In the table, 12 crystals that contain magnesium are listed together with their band gaps, obtained from PBEsol calculations performed in FLEUR MaX-R8.1. The crystal structures used here had previously been relaxed with PBE. The mean atomic mass listed for each crystal is fixed by its formula rather than computed.

| crystal | band gap (eV) | mean atomic mass (u) |
|---|---|---|
| Ca2MgCdF8 (Pmm2) | 4.641 | 30.74 |
| MgO (wurtzite) | 3.297 | 20.15 |
| Mg2Zn2H5F3 (Cm) | 2.200 | 20.12 |
| Mg2Zn2SeS3 (Amm2) | 1.968 | 44.32 |
| Mg2SiSnN4 (I-4) | 1.959 | 31.43 |
| MgZn3Se2S2 (P3m1) | 1.481 | 55.31 |
| MgZn2HgTe4 (P-4m2) | 0.569 | 108.26 |
| SrMg2Bi2 (P-3m1) | 0.364 | 110.84 |
| MgZnSe2 (R-3m) | 0.272 | 61.91 |
| MgAg3 (P6_3/mmc) | 0.000 | 86.98 |
| MgAl2GeC (P3m1) | 0.000 | 32.58 |
| Y4MgScRh2 (R-3m) | 0.000 | 78.84 |

The mean atomic masses roughly run against the band gaps, with the lower mean atomic masses found mostly among the crystals of larger band gap. This does not hold for MgZn2HgTe4 compared with MgAl2GeC. With a larger band gap, 0.569 eV versus 0.000 eV, MgZn2HgTe4 nonetheless has a higher mean atomic mass, 108.26 u versus 32.58 u. A further exception is found for SrMg2Bi2 and Y4MgScRh2: SrMg2Bi2 has the larger band gap (0.364 eV against 0.000 eV), yet its mean atomic mass is higher than that of Y4MgScRh2 (110.84 u against 78.84 u). The calculations do not establish that every crystal listed can be made. Some of them are purely hypothetical.